The maximum atomic spin moment and maximum shift of a host atom of nitrogen interstitials compared

Here we look at 14 nitrogen interstitials. Their maximum atomic spin moment and maximum shift of a host atom, given in the table, come from calculations with PBEsol carried out in VASP.

| crystal | crystal structure | defect | max. spin moment of an atom (μB) | max. shift of a host atom (Å) |
|---|---|---|---|---|
| FeCo2NiB4 | Amm2 | N interstitial, cell of 25 atoms | 0.93 | 0.237 |
| GaAl3N4 | P-42m | N interstitial, −3% biaxial strain in the (001) plane, cell of 33 atoms | 0.40 | 0.668 |
| MgSiN2 | I-42d | N interstitial, cell of 33 atoms | 0.40 | 0.639 |
| AlN | wurtzite | N interstitial, cell of 49 atoms | 0.37 | 0.801 |
| Si5GeN8 | I-4 | N interstitial, cell of 29 atoms | 0.33 | 0.861 |
| Si3N4 | I-43d | N interstitial, cell of 29 atoms | 0.32 | 0.915 |
| NaH2N | Fddd | N interstitial, cell of 33 atoms | 0.32 | 0.980 |
| Si2GeN4 | Cc | N interstitial, cell of 29 atoms | 0.30 | 0.709 |
| La2NCl3 | Ibam | N interstitial, cell of 25 atoms | 0.26 | 1.135 |
| HfSi5N8 | I-4 | N interstitial, cell of 29 atoms | 0.25 | 0.865 |
| Sc3In2N5 | C2/m | N interstitial, cell of 31 atoms | 0.24 | 0.632 |
| Sc3InN4 | Cmmm | N interstitial, cell of 33 atoms | 0.22 | 0.364 |
| Al4InN5 | R-3m | N interstitial, cell of 41 atoms | 0.21 | 0.724 |
| ZrCo2 | cubic Laves | N interstitial, cell of 25 atoms | 0.00 | 0.468 |

In this set of crystals, knowing the maximum atomic spin moment tells us little about the maximum shift of a host atom. The maximum atomic spin moment is largest for the N interstitial in FeCo2NiB4, at 0.93 μB, and smallest for the N interstitial in ZrCo2, at 0.00 μB.